Table of density of states near the Fermi level and defect formation energy for point defects in crystals that contain cobalt

Below are the calculated density of states near the Fermi level and defect formation energy of 15 point defects in crystals that contain cobalt. All values come from LDA calculations in VASP.

| crystal | crystal structure | defect | DOS within 0.4 eV of the Fermi level (states/eV per atom) | defect formation energy (eV) |
|---|---|---|---|---|
| Co3NiSi8 | I4/mmm | Co vacancy (site 1 of 2), cell of 23 atoms | 0.2 | 2.9 |
| CoNi3Si8 | Pmmm | B interstitial, cell of 25 atoms | 0.3 | 3.8 |
| Co4NiSi10 | R-3m | Ni-on-Si antisite (site 1 of 5), cell of 45 atoms | 0.3 | 1.2 |
| Al3CoAu | P3m1 | Al vacancy (9-fold site), cell of 29 atoms | 0.3 | 2.6 |
| CoNiSi4 | R-3m | Co-on-Si antisite (10-fold site), cell of 24 atoms | 0.4 | 1.3 |
| CoSi2 | fluorite | Co-on-Si antisite, cell of 24 atoms | 0.4 | 2.9 |
| Al8Co3 | C2/m | Co vacancy (next to 11 Al and 1 Co), cell of 32 atoms | 0.4 | 2.1 |
| CoPdTe4 | P2/m | Co vacancy, cell of 23 atoms | 0.5 | 1.3 |
| Sc4Co7Ge6 | Im-3m | Sc-on-Co antisite (6-fold site), cell of 34 atoms | 0.7 | 1.8 |
| CoO | R-3m | O interstitial, cell of 29 atoms | 0.8 | 0.6 |
| AlCo2Pb2 | P-3m1 | Co vacancy, cell of 29 atoms | 0.8 | 0.0 |
| Fe3CoNiPt | P3m1 | Co-on-Fe antisite (next to 3 Co, 6 Fe, 3 Ni and 2 Pt), cell of 36 atoms | 1.0 | −0.1 |
| Fe2Co3Ni3 | P-4m2 | O interstitial, cell of 33 atoms | 1.1 | −0.5 |
| CoIrRu | P3m1 | Ru-on-Co antisite, cell of 27 atoms | 1.3 | −0.1 |
| TiNbCo4 | F-43m | Ti-on-Nb antisite, cell of 24 atoms | 1.4 | −0.5 |

As a tendency, the density of states near the Fermi level is lower for the crystals with a higher defect formation energy. The Co-on-Si antisite in CoSi2 does not follow this tendency: its defect formation energy is higher than that of the Ni-on-Si antisite in Co4NiSi10 (2.9 eV compared with 1.2 eV), yet its density of states near the Fermi level is higher (0.4 states/eV per atom compared with 0.3 states/eV per atom). Crystals that contain silicon, 5 in this table, reach a mean defect formation energy of 2.4 eV. The remaining crystals have a mean of 0.7 eV. The defects carry no charge, and the pure elements serve as the reservoir for exchanged atoms in the energies.